Density and volume per atom across a set of crystals of space group P3m1

The workflow computed density and volume per atom for 11 crystals of space group P3m1. It used SevenNet-l3i5 as the method and SevenNet 0.13.0 as the program. The results are collected in the following table. The mean atomic mass is not a calculated result. It follows directly from the chemical formula.

| crystal | mean atomic mass (u) | density (g/cm³) | volume per atom (Å³) |
|---|---|---|---|
| NbMoN2 | 54.2 | 8.4 | 10.7 |
| Cu4SiGeO8 | 34.5 | 5.2 | 11.0 |
| MgSiN2 | 20.1 | 3.0 | 11.2 |
| HfSi3C4 | 38.8 | 5.4 | 11.9 |
| MgZn5O6 | 37.3 | 5.0 | 12.4 |
| TiTaAl2 | 70.7 | 6.9 | 17.1 |
| NaGaSO | 35.2 | 3.3 | 17.8 |
| Cu2SeS | 59.5 | 5.4 | 18.3 |
| Mg2SeS | 39.9 | 2.7 | 25.0 |
| Ge5Sn3 | 89.9 | 5.3 | 28.1 |
| MgZn2CdTe4 | 97.2 | 5.0 | 32.6 |

As a rule, the volume per atom is larger in crystals whose mean atomic mass is higher. NbMoN2 and NaGaSO are an example of an exception. Although the mean atomic mass of NbMoN2 is higher, at 54.2 u against 35.2 u, its volume per atom is smaller, at 10.7 Å³ against 17.8 Å³. Of all crystals in the table, MgZn2CdTe4 has the largest volume per atom, with 32.6 Å³. NbMoN2 has the smallest, with 10.7 Å³.